A comparison of density of states near the Fermi level and work function across films with (010) faces

For 9 films with (010) faces, the density of states near the Fermi level and work function were calculated with LDA using PySCF 2.15.1, and the results are gathered in the following table. The crystal structures used in these calculations had previously been relaxed with PBE.

| crystal | crystal structure | film | DOS within 0.2 eV of the Fermi level (states/eV per atom) | work function (eV) |
|---|---|---|---|---|
| Ca4AgHgSi2(010) | – | 8 Å, Hg at the surface | 0.625 | 3.080 |
| Ca2AgSi(010) | – | 8 Å, Ag at the surface | 0.595 | 3.115 |
| CdHg(010) | – | 11 Å, Cd at the surface | 0.297 | 4.193 |
| ZnHg(010) | – | 11 Å, Zn at the surface | 0.253 | 4.477 |
| Hg(010) | – | 11 Å, Hg at the surface | 0.170 | 4.607 |
| NbMoAs2(010) | P2_1/m | 5.2 Å | 0.566 | 4.715 |
| MoAsP(010) | Cmc2_1 | 11.6 Å | 0.358 | 4.921 |
| Nb2AsP(010) | Imm2 | 6.9 Å | 0.600 | 4.945 |
| WP2(010) | Cmc2_1 | 5.6 Å | 0.782 | 5.388 |

The density of states near the Fermi level offers little guidance as to the work function here, since the two show no clear connection across the table. Ca2AgSi(010) and Nb2AsP(010) share almost the same density of states near the Fermi level (0.595 states/eV per atom as against 0.600 states/eV per atom), and yet the work function of Ca2AgSi(010), 3.115 eV, stands clearly apart from the 4.945 eV of Nb2AsP(010).